# Computed values for point defects in crystals that contain silicon: change in volume per atom, substitution energy and distance to the site's neighbours

Calculations with r2SCAN in the unnamed plane-wave code give the change in volume per atom, substitution energy and distance to the site's neighbours for each of the 15 point defects in crystals that contain silicon in the table.

| crystal | crystal structure | defect | change in volume (%) | substitution energy (eV) | mean distance to neighbours (Å) |
|---|---|---|---|---|---|
| Hf5Si3 | P6_3/mcm | Ga-doped, cell of 32 atoms | 0.465 | 0.6 | 2.903 |
| RuSi | P2_13 | Ni-doped, cell of 64 atoms | -0.494 | 0.7 | 2.655 |
| W2MoSi6 | C222 | Nb-doped, cell of 36 atoms | 0.669 | -0.3 | 2.631 |
| Si7Sn | R3 | Sb-doped, cell of 32 atoms | -0.194 | 0.3 | 2.623 |
| Si7Ge | R3 | In-doped, cell of 32 atoms | 1.082 | 0.7 | 2.600 |
| Si2Ge2SnC | P3m1 | Bi-doped, −2% biaxial strain in the (0001) plane, cell of 24 atoms | 1.901 | 2.2 | 2.557 |
| LaIrSi3 | I4mm | Ag-doped, cell of 25 atoms | 1.340 | 2.9 | 2.543 |
| CoSi2 | fluorite | Ti-doped, cell of 24 atoms | 3.730 | 1.6 | 2.533 |
| CoSi | P2_13 | Ni-doped, cell of 32 atoms | 1.052 | 1.5 | 2.522 |
| CuRh2Si | Heusler | Ru-doped, cell of 32 atoms | 0.007 | 0.7 | 2.516 |
| Si5Sn3 | Amm2 | Ga-doped, cell of 32 atoms | -1.523 | -0.5 | 2.487 |
| Si9Ge | R3m | P-doped, cell of 40 atoms | -0.621 | 0.3 | 2.353 |
| Si3SnC4 | P3m1 | As-doped, −1.5% biaxial strain in the (0001) plane, cell of 32 atoms | 1.904 | 3.8 | 2.225 |
| TaSiC2 | P3m1 | Al-doped, cell of 48 atoms | 0.600 | 0.5 | 2.028 |
| Si3N4 | P6_3/m | Ir-doped, cell of 42 atoms | 1.463 | 7.8 | 1.970 |

The highest substitution energy belongs to Ir-doped Si3N4, at 7.8 eV. The lowest substitution energy belongs to Ga-doped Si5Sn3, at -0.5 eV. Crystals with a larger change in volume per atom tend to have a higher substitution energy as well, though not without exception. An exception can be seen in Nb-doped W2MoSi6 and Ni-doped RuSi. With a change in volume per atom of 0.669 % against -0.494 %, Nb-doped W2MoSi6 has the larger change in volume per atom, and still its substitution energy is lower: -0.3 eV against 0.7 eV for Ni-doped RuSi. The defects are neutral, and their energies are for atoms exchanged with the pure elements.